We run Quantum ESPRESSO 7.5 with PBEsol on 7 films that contain magnesium and report their calculated band gap, mean nearest-neighbour distance and surface energy in the table.

| crystal | crystal structure | film | band gap (eV) | mean nearest-neighbour distance (Å) | surface energy (J/m²) |
|---|---|---|---|---|---|
| MgS(110) | rock salt | 11.0 Å | 1.758 | 2.4930 | 1.01 |
| La3Mg(111) | Cu3Au type | 14.5 Å | 0.000 | 3.4617 | 0.85 |
| MgZnCdO3(100) | Imm2 | 6.7 Å | 1.097 | 1.9547 | 1.06 |
| MgSiO3(001) | C2/c | 4.9 Å | 3.386 | 1.6968 | 1.08 |
| MgGaAu2(10-10) | P6_3/mmc | 11.4 Å | 0.000 | 2.6310 | 1.37 |
| Mg3ZnO4(010) | C2/m | 7.5 Å | 1.380 | 2.0278 | 2.11 |
| MgAl(001) | Fd-3m | 8.5 Å | 0.000 | 2.8689 | 0.92 |

Where the band gap is larger, the mean nearest-neighbour distance is usually smaller. An exception is MgS(110), whose band gap of 1.758 eV is larger than that of MgZnCdO3(100) (1.097 eV), while its mean nearest-neighbour distance, 2.4930 Å, is larger than that of MgZnCdO3(100), 1.9547 Å. Averaged over the 3 crystals that contain oxygen, the band gap comes to 1.954 eV, against 0.440 eV for the rest.